### Calculated outward shift of the neighbours, maximum shift of a host atom and defect formation energy of mercury vacancies

This table holds calculated outward shift of the neighbours, maximum shift of a host atom and defect formation energy for 9 mercury vacancies. The method was MACE-MPA-0+D3(BJ), and the program was MACE.

| crystal | crystal structure | defect | mean outward shift of neighbours (Å) | max. shift of a host atom (Å) | defect formation energy (eV) |
|---|---|---|---|---|---|
| Cu2HgGeS4 | I-42m | Hg vacancy, +1.5% biaxial strain in the (001) plane, cell of 31 atoms | -0.23 | 0.24 | 0.8 |
| MgZnHgTe3 | P3m1 | Hg vacancy, cell of 23 atoms | -0.36 | 0.40 | 0.9 |
| Cd2Hg2TeSe3 | Pm | Hg vacancy (next to 3 Se and 1 Te), cell of 31 atoms | -0.31 | 0.45 | 0.9 |
| ZnHgSeS | R3m | Hg vacancy (site 2 of 4), cell of 47 atoms | -0.41 | 0.48 | 0.9 |
| ZnHgS2 | P3m1 | Hg vacancy, cell of 35 atoms | -0.28 | 0.37 | 1.5 |
| Cd3Hg3Se4S2 | P3m1 | Hg vacancy (site 1 of 3), cell of 35 atoms | -0.15 | 0.24 | 1.9 |
| CdHgS2 | P3m1 | Hg vacancy (site 2 of 3), cell of 35 atoms | -0.26 | 0.27 | 2.1 |
| Hg2SO4 | P2/c | Hg vacancy, cell of 27 atoms | 0.01 | 0.68 | 2.2 |
| Hg2SiO4 | Fddd | Hg vacancy, cell of 27 atoms | 0.21 | 0.26 | 3.0 |

Top of the range in defect formation energy: the Hg vacancy in Hg2SiO4, 3.0 eV. Bottom: the Hg vacancy in Cu2HgGeS4, 0.8 eV. In most cases, where the defect formation energy is higher, the outward shift of the neighbours is larger. The trend fails for the Hg vacancy in MgZnHgTe3 against the Hg vacancy in Cu2HgGeS4. Defect formation energy: 0.9 eV and 0.8 eV. Outward shift of the neighbours: -0.36 Å and -0.23 Å. The outward shift of the neighbours of the Hg vacancy in MgZnHgTe3 is smaller despite the higher defect formation energy. Neutral defects only. The reference for exchanged atoms is the pure elements.